We calculated minimum optical phonon frequency, volume per atom, elastic constant C11 and elastic constant C13 for 11 crystals of three elements. The method was PET-MAD-S 1.6, and the program was UPET 0.3.1.

```json
[
  {"crystal": "TaMoN2 (P-3m1)", "min. optical phonon at Γ (cm⁻¹)": 134.70, "volume per atom (Å³)": 10.42, "C11 (GPa)": 459.1, "C13 (GPa)": 198.6},
  {"crystal": "Ge3Sn3N8 (R-3m)", "min. optical phonon at Γ (cm⁻¹)": 135.00, "volume per atom (Å³)": 11.53, "C11 (GPa)": 388.6, "C13 (GPa)": 85.9},
  {"crystal": "TaSiC2 (P-4m2)", "min. optical phonon at Γ (cm⁻¹)": 242.74, "volume per atom (Å³)": 12.21, "C11 (GPa)": 365.6, "C13 (GPa)": 159.3},
  {"crystal": "Ga3In2N5 (R3m)", "min. optical phonon at Γ (cm⁻¹)": 59.98, "volume per atom (Å³)": 13.02, "C11 (GPa)": 285.0, "C13 (GPa)": 85.4},
  {"crystal": "Lu2ScGa9 (P-3m1)", "min. optical phonon at Γ (cm⁻¹)": 72.96, "volume per atom (Å³)": 17.63, "C11 (GPa)": 143.9, "C13 (GPa)": 38.1},
  {"crystal": "CdRuP2 (R3m)", "min. optical phonon at Γ (cm⁻¹)": 64.43, "volume per atom (Å³)": 20.64, "C11 (GPa)": 122.9, "C13 (GPa)": 54.5},
  {"crystal": "In3Cd2Ag3 (P-6m2)", "min. optical phonon at Γ (cm⁻¹)": 37.26, "volume per atom (Å³)": 20.78, "C11 (GPa)": 74.2, "C13 (GPa)": 47.3},
  {"crystal": "MgGa2As2 (R-3m)", "min. optical phonon at Γ (cm⁻¹)": 78.77, "volume per atom (Å³)": 21.19, "C11 (GPa)": 117.7, "C13 (GPa)": 37.5},
  {"crystal": "PdPtTe2 (R3m)", "min. optical phonon at Γ (cm⁻¹)": 79.09, "volume per atom (Å³)": 23.63, "C11 (GPa)": 108.0, "C13 (GPa)": 28.9},
  {"crystal": "Ca3Br4F2 (I4/mmm)", "min. optical phonon at Γ (cm⁻¹)": -27.57, "volume per atom (Å³)": 33.71, "C11 (GPa)": 34.7, "C13 (GPa)": 3.0},
  {"crystal": "VMoSe5 (I4mm)", "min. optical phonon at Γ (cm⁻¹)": 24.17, "volume per atom (Å³)": 35.31, "C11 (GPa)": 77.2, "C13 (GPa)": 26.6}
]
```

The highest minimum optical phonon frequency belongs to TaSiC2. The lowest belongs to Ca3Br4F2. The elastic constant C11 and the minimum optical phonon frequency tend to rise together. Ga3In2N5 and PdPtTe2 go against the tendency. The elastic constant C11 is higher for Ga3In2N5, at 285.0 GPa against 108.0 GPa. Its minimum optical phonon frequency is still lower, at 59.98 cm⁻¹ against 79.09 cm⁻¹. A further exception is TaMoN2 compared with TaSiC2. The elastic constant C11 of TaMoN2 is higher: 459.1 GPa versus 365.6 GPa. Its minimum optical phonon frequency is still lower: 134.70 cm⁻¹ versus 242.74 cm⁻¹.

Some entries in the phonon table are negative. These are imaginary frequencies, listed with a minus sign. They show that the structure is unstable as given.